Calculated minimum optical phonon frequency and elastic constant C13 for crystals that contain oxygen

What this table holds is the minimum optical phonon frequency and elastic constant C13 of 16 crystals that contain oxygen. None of it is measured: every value comes from MACE-MPA-0 calculations run in MACE 0.3.16.

```
crystal    structure  min. optical phonon at Γ (cm⁻¹)  C13 (GPa)
Mg2ZnCdO4     P4/mmm                           100.42     107.97
RbLiNb2O6         R3                            68.32      16.80
Ca4BiPO         I4mm                            67.62      20.58
AlIn2RuO6        R-3                           101.25      90.56
ScTaCd2O6     P4/mmm                          −151.89      97.49
CuBiO2          P4mm                           110.85      22.55
NaPd2O3         R-3m                            95.02      21.45
ZrGeO4         I-4m2                           131.47     129.50
MgSnO3           R-3                           144.39      83.01
Zn4CdO5          R3m                            40.73      80.58
CsLiNb2O6     P4/mmm                          −268.59      76.19
YbLaTi2O6     P4/mmm                          −121.25     111.73
Mn2CoSnO6         R3                           115.02      99.37
BaSrO4          I422                           102.59      33.76
VPbB2O6          R-3                            74.48      71.20
SrPd4O8         R-3m                            75.86      59.26
```

- Of all the crystals here, the minimum optical phonon frequency is highest for MgSnO3 (144.39 cm⁻¹) and lowest for CsLiNb2O6 (−268.59 cm⁻¹).
- If you try to line up the elastic constants C13 against the minimum optical phonon frequencies, no clear pattern comes out for these crystals.
- ScTaCd2O6 and Mn2CoSnO6 have nearly the same elastic constant C13, 97.49 GPa and 99.37 GPa, yet their minimum optical phonon frequencies are clearly apart, at −151.89 cm⁻¹ and 115.02 cm⁻¹.

Keep in mind that the table lists imaginary frequencies as negative ones. Whenever one appears, the structure is unstable in the form we gave it.